### Calculated band gaps of crystals of space group Cc that contain sulfur

We report the band gaps of 11 crystals of space group Cc that contain sulfur, calculated at the HSE06@PBE level with GPAW 26.7.0. The calculations employ structures relaxed in advance with PBEsol. The mean atomic mass is not a calculated quantity but follows directly from the chemical formula.

```json
[
  {"crystal": "SiS2", "band gap (eV)": 3.795, "mean atomic mass (u)": 30.74},
  {"crystal": "ZnSiS3", "band gap (eV)": 3.547, "mean atomic mass (u)": 37.93},
  {"crystal": "Li2CS2O", "band gap (eV)": 3.027, "mean atomic mass (u)": 17.67},
  {"crystal": "Zn4SiS6", "band gap (eV)": 2.739, "mean atomic mass (u)": 43.81},
  {"crystal": "Be3Te2S", "band gap (eV)": 2.637, "mean atomic mass (u)": 52.38},
  {"crystal": "In2S3", "band gap (eV)": 2.519, "mean atomic mass (u)": 65.16},
  {"crystal": "Sr2SeSO2", "band gap (eV)": 2.331, "mean atomic mass (u)": 53.04},
  {"crystal": "Zn4SnS6", "band gap (eV)": 2.200, "mean atomic mass (u)": 52.05},
  {"crystal": "LiNbSO2", "band gap (eV)": 1.859, "mean atomic mass (u)": 32.78},
  {"crystal": "Hg4SiS6", "band gap (eV)": 1.272, "mean atomic mass (u)": 92.98},
  {"crystal": "AlAuS3", "band gap (eV)": 0.977, "mean atomic mass (u)": 64.03}
]
```

In broad terms, the band gap tends to be smaller where the mean atomic mass is higher. One exception is Be3Te2S relative to LiNbSO2. The mean atomic mass is 52.38 u for Be3Te2S and 32.78 u for LiNbSO2, but the band gap of Be3Te2S, 2.637 eV, is larger than the 1.859 eV of LiNbSO2.